Calculations with PBEsol in the unnamed code provided the Debye temperature, shear modulus and elastic constant C11 of the 11 crystals that contain indium in the table.

| crystal | structure | elastic Debye temperature (K) | shear modulus (GPa) | C11 (GPa) |
|---|---|---|---|---|
| InAu2 | I4/mmm | 141.4 | 18.56 | 113 |
| InBi | zinc blende | 141.5 | 14.39 | 48 |
| Ba3InO | Pm-3m | 184.3 | 17.52 | 57 |
| InAg5 | P-62m | 206.4 | 26.33 | 147 |
| InAs | zinc blende | 238.1 | 26.56 | 79 |
| AlInSbAs | P3m1 | 251.6 | 26.35 | 93 |
| In3AsN2 | I-4m2 | 256.2 | 26.99 | 135 |
| LiInSe2 | I4_1/amd | 274.6 | 28.96 | 101 |
| AlInPt6 | P4/mmm | 290.1 | 82.67 | 314 |
| Y3InN | Pm-3m | 400.6 | 70.08 | 194 |
| Sc2InN3 | I4/mmm | 690.5 | 132.11 | 399 |

For most pairs of crystals in the table, the one with the higher shear modulus also has the higher elastic constant C11. Compared with InAu2, InAs has a higher shear modulus (26.56 GPa against 18.56 GPa) and nevertheless a lower elastic constant C11 (79 GPa against 113 GPa).